## Table of shear modulus, longitudinal speed of sound and maximum zone-centre phonon frequency without LO shift for crystals of space group P4/mmm that contain tellurium

This step of the workflow collects the shear modulus, longitudinal speed of sound and maximum zone-centre phonon frequency without LO shift of 11 crystals of space group P4/mmm that contain tellurium, each calculated with PBEsol using VASP 6.6.1.

| crystal | shear modulus (GPa) | longitudinal speed of sound (km/s) | max. phonon at Γ, no LO shift (cm⁻¹) |
|---|---|---|---|
| WTeO6 | 133.1 | 8.00 | 995.21 |
| NbTeF2 | 36.8 | 5.38 | 536.15 |
| HfTeF2 | 41.1 | 4.81 | 448.29 |
| Li5GaTeN2 | 22.7 | 4.76 | 792.95 |
| Li2InPTe | 20.1 | 3.90 | 445.57 |
| Sn4Te3Se | 29.8 | 3.69 | 118.31 |
| Cd3SnTe4 | 24.1 | 3.47 | 129.09 |
| SnPbTe2 | 29.1 | 3.38 | 87.18 |
| Pb4TeSe2S | 28.8 | 3.32 | 183.13 |
| SnPb3Te3Se | 27.8 | 3.27 | 118.53 |
| Hg4TeSe2S | 20.4 | 3.06 | 215.09 |

Across most of the table, the crystals with a higher longitudinal speed of sound are also the ones with a higher maximum zone-centre phonon frequency without LO shift. This does not hold for Sn4Te3Se and Hg4TeSe2S. Although Sn4Te3Se has the higher longitudinal speed of sound of the two (3.69 km/s against 3.06 km/s), its maximum zone-centre phonon frequency without LO shift is lower, at 118.31 cm⁻¹ against 215.09 cm⁻¹. The 4 crystals that contain tin have a mean maximum zone-centre phonon frequency without LO shift of 113.28 cm⁻¹, against 516.63 cm⁻¹ for the rest. The highest maximum zone-centre phonon frequency without LO shift in the table belongs to WTeO6 (995.21 cm⁻¹), and the lowest to SnPbTe2 (87.18 cm⁻¹).